Maximum gap near the Fermi level and maximum shift of a host atom for a set of point defects in crystals that contain zinc

Below are maximum gap near the Fermi level and maximum shift of a host atom for 8 point defects in crystals that contain zinc, as obtained from calculations with PBEsol in SIESTA.

| crystal | crystal structure | defect | max. gap near the Fermi level (eV) | max. shift of a host atom (Å) |
|---|---|---|---|---|
| MgZnSe2 | R3m | Mg-on-Zn antisite, cell of 28 atoms | 1.88 | 0.094 |
| Zn3SeS2 | P3m1 | S vacancy (site 1 of 2), cell of 23 atoms | 1.28 | 0.694 |
| MgZn3S4 | P3m1 | S vacancy (site 1 of 4), +1% biaxial strain in the (0001) plane, cell of 31 atoms | 2.03 | 0.724 |
| Zn5HgSe6 | Pm | Se vacancy (site 3 of 6), cell of 23 atoms | 0.87 | 0.954 |
| Zn3BeSeS3 | R3m | S vacancy (next to 3 Be and 1 Zn), cell of 31 atoms | 1.23 | 0.829 |
| ZnS | wurtzite | F interstitial, cell of 37 atoms | 2.58 | 0.203 |
| ZnBeSe2 | P3m1 | Be-on-Zn antisite, cell of 36 atoms | 2.44 | 0.177 |
| InGaZnO4 | R3m | Zn interstitial, cell of 29 atoms | 0.84 | 0.779 |

The F interstitial in ZnS has the largest maximum gap near the Fermi level, at 2.58 eV. The Zn interstitial in InGaZnO4 has the smallest, at 0.84 eV. Maximum gap near the Fermi level and maximum shift of a host atom tend to move in opposite directions here. Crystals with a larger maximum gap near the Fermi level mostly show a smaller maximum shift of a host atom. The tendency does not hold for the F interstitial in ZnS compared with the Mg-on-Zn antisite in MgZnSe2. With maximum gap near the Fermi level values of 2.58 eV and 1.88 eV, their maximum shifts of a host atom are 0.203 Å and 0.094 Å, so the maximum shift of a host atom of the F interstitial in ZnS is larger.